**Maximum zone-centre phonon frequency without LO shift, elastic constant C44 and lattice parameter a of crystals of space group F-43m that contain ruthenium**

This page collects the calculated maximum zone-centre phonon frequency without LO shift, elastic constant C44 and lattice parameter a of 9 crystals of space group F-43m that contain ruthenium, obtained with PET-OMat-S in UPET.

| crystal | max. phonon at Γ, no LO shift (cm⁻¹) | C44 (GPa) | a (Å) |
|---|---|---|---|
| CoNiCuRu | 241 | 108.70 | 5.776 |
| AlCoNiRu | 330 | 131.85 | 5.822 |
| TiCoNiRu | 228 | 102.58 | 5.908 |
| NiCuRhRu | 215 | 105.47 | 5.913 |
| NiCuIrRu | 205 | 106.75 | 5.935 |
| AlNiRhRu | 313 | 140.70 | 5.940 |
| NiCuRuMo | 213 | 95.01 | 5.959 |
| TaCoNiRu | 180 | 105.60 | 6.022 |
| HfCoNiRu | 166 | 77.57 | 6.096 |

At 140.70 GPa, the elastic constant C44 of AlNiRhRu is the highest in the table. At 77.57 GPa, that of HfCoNiRu is the lowest. A higher elastic constant C44 tends to go with a higher maximum zone-centre phonon frequency without LO shift. One exception is NiCuIrRu compared with TiCoNiRu: a higher elastic constant C44 (106.75 GPa against 102.58 GPa), but a lower maximum zone-centre phonon frequency without LO shift (205 cm⁻¹ against 228 cm⁻¹).